This table holds calculated values of the electron affinity, minimum direct gap and ionisation energy for 7 films with (11-20) faces. The calculations were done in the unnamed code at the r2SCAN+D3(BJ) level. The crystal structures were not relaxed with the same method. That step had already been done with PBE.

```
crystal             crystal structure    film  electron affinity (eV)  minimum direct gap (eV)  ionisation energy (eV)
Zn3CdO4(11-20)                   P3m1   6.7 Å                   4.676                    1.443                     6.1
ZnHg4S5(11-20)                    R3m   8.3 Å                   4.769                    1.180                     5.9
AlGaIn2N4(11-20)                 P3m1   6.7 Å                   4.363                    1.262                     5.6
Zn2Cd2Te3Se(11-20)                R3m  11.1 Å                   3.908                    1.673                     5.6
GaInAsN(11-20)                    R3m   3.7 Å                   3.911                    1.782                     5.4
In4CdAs4S(11-20)                  R3m   4.3 Å                   3.583                    1.835                     5.4
Ga4SbAsP2(11-20)                  R3m  10.2 Å                   4.145                    1.084                     5.1
```

Crystals with a larger minimum direct gap mostly have a smaller electron affinity, although this is a tendency rather than a strict rule. An exception appears with Zn3CdO4(11-20) and Ga4SbAsP2(11-20). The electron affinity of Zn3CdO4(11-20) is larger (4.676 eV, against 4.145 eV for Ga4SbAsP2(11-20)), even though Zn3CdO4(11-20) has the larger minimum direct gap (1.443 eV, against 1.084 eV). Among these crystals, ZnHg4S5(11-20) has the largest electron affinity, at 4.769 eV, and In4CdAs4S(11-20) the smallest electron affinity, at 3.583 eV.